Calculations with PBEsol in VASP were performed for 16 crystals that contain oxygen, and the resulting band gap, mean nearest-neighbour distance and density are collected in the table below.

| crystal | structure | band gap (eV) | mean nearest-neighbour distance (Å) | density (g/cm³) |
|---|---|---|---|---|
| BaSnTeO2 | P4/mmm | 0.0 | 2.519 | 6.280 |
| Hf2BO | R-3m | 0.0 | 2.314 | 12.644 |
| NbGaSe2O2 | Cmmm | 0.0 | 2.200 | 6.005 |
| NaLaTiSnO6 | P4/mmm | 1.9 | 2.115 | 5.688 |
| MgZnO2 | P4mm | 1.8 | 2.110 | 5.285 |
| Ca2ZrPtO6 | C2/m | 1.3 | 2.100 | 6.447 |
| MgBi2O6 | P4_2/mnm | 0.0 | 2.088 | 7.735 |
| KLaRu2O6 | Imm2 | 0.0 | 2.065 | 6.653 |
| Zr2HfNbO8 | Pmm2 | 0.0 | 2.062 | 7.446 |
| Mg2CdSnO4 | Imm2 | 0.8 | 2.042 | 4.458 |
| Y2AlInO6 | R3 | 3.7 | 2.009 | 5.779 |
| NaLiVBiO6 | R3 | 1.1 | 1.954 | 5.378 |
| Ca2SiO4 | I4/mmm | 4.3 | 1.937 | 3.870 |
| In4Si2GeSnO14 | Cm | 2.2 | 1.800 | 5.463 |
| K2H4BrCl5O2 | P1 | 2.5 | 1.758 | 1.798 |
| CuBO2 | P2_1/c | 1.6 | 1.489 | 3.979 |

A larger mean nearest-neighbour distance tends to go with a higher density in this table. NaLaTiSnO6 and Zr2HfNbO8 run against this tendency. Although NaLaTiSnO6 has the larger mean nearest-neighbour distance (2.115 Å, compared with 2.062 Å for Zr2HfNbO8), its density of 5.688 g/cm³ is lower than the 7.446 g/cm³ of Zr2HfNbO8. A further exception is given by BaSnTeO2 and MgBi2O6. The larger mean nearest-neighbour distance is found for BaSnTeO2 (2.519 Å against 2.088 Å), yet its density (6.280 g/cm³) is lower than that of MgBi2O6 (7.735 g/cm³). The mean nearest-neighbour distance ranges from 1.489 Å for CuBO2 to 2.519 Å for BaSnTeO2.